I ran 11 crystals that contain lithium through UPET at the PET-OMat-S+D3(BJ) level. The table gives their volume per atom and density. I didn't calculate the mean atomic mass. It's taken from the formula of each crystal.

```
crystal    structure  mean atomic mass (u)  volume per atom (Å³)  density (g/cm³)
LiC             Immm                  9.48                  11.1              1.4
Li3PO4        Pmn2_1                 14.47                   9.5              2.5
LiZnPS4          I-4                 33.08                  20.5              2.7
Li2HfWO6          R3                 47.22                  10.7              7.3
LiScSe2          R3m                 52.46                  25.3              3.4
LiTa2AgO6       Cmmm                 57.27                  11.9              8.0
Cs2LiYCl6      Fm-3m                 57.44                  28.4              3.4
LiGdSe2         R-3m                 80.53                  22.5              5.9
LiAlI4        P2_1/m                 90.25                  36.7              4.1
LiAlI4          Pban                 90.25                  37.1              4.0
LiInTe2        I-42d                 94.24                  32.0              4.9
```

Crystals with a larger volume per atom mostly have a higher mean atomic mass as well. It's a tendency, not a rule. It doesn't hold for every pair. LiAlI4 (Pban) has a volume per atom of 37.1 Å³ and LiInTe2 one of 32.0 Å³. Still, the mean atomic mass of LiAlI4 (Pban) (90.25 u) is lower than that of LiInTe2 (94.24 u).

Group the crystals by whether they contain oxygen. The 3 that do have a mean volume per atom of 10.7 Å³. The others come to 26.7 Å³. Of all these crystals, LiAlI4 (Pban) has the largest volume per atom and Li3PO4 the smallest. The values are 37.1 Å³ and 9.5 Å³. Calculations like these cannot show that every crystal here can be made. Some of them are only known on paper.